Crystals that contain indium: mean nearest-neighbour distance and density

For 8 crystals that contain indium, we calculated the mean nearest-neighbour distance and density with BLYP+D3(BJ), using SIESTA. The results are collected in the table that follows. Only the mean atomic mass does not come from the calculations, since it is determined by the formula.

| crystal | structure | mean nearest-neighbour distance (Å) | mean atomic mass (u) | density (g/cm³) |
|---|---|---|---|---|
| AlIn3SbP3 | Aem2 | 2.4898 | 73 | 4.565 |
| AlInBiAs | Pmm2 | 2.6197 | 106 | 5.851 |
| In6SbAs4P | Cm | 2.6444 | 95 | 5.328 |
| In2SeS | R3m | 2.6366 | 85 | 5.028 |
| GaInCu2O4 | P-6m2 | 1.9309 | 47 | 6.068 |
| AlIn3AsP3 | Aem2 | 2.4620 | 67 | 4.436 |
| Al2In6SbAsP6 | Cm | 2.4754 | 70 | 4.501 |
| In3As2P | Cmc2_1 | 2.6069 | 88 | 5.164 |

The mean nearest-neighbour distance ranges from 1.9309 Å for GaInCu2O4 up to 2.6444 Å for In6SbAs4P. There is a general tendency in the table for a higher mean atomic mass to go along with a larger mean nearest-neighbour distance. One exception is AlInBiAs. Its mean atomic mass of 106 u is higher than the 95 u of In6SbAs4P, but its mean nearest-neighbour distance, at 2.6197 Å, is smaller than that of In6SbAs4P, at 2.6444 Å.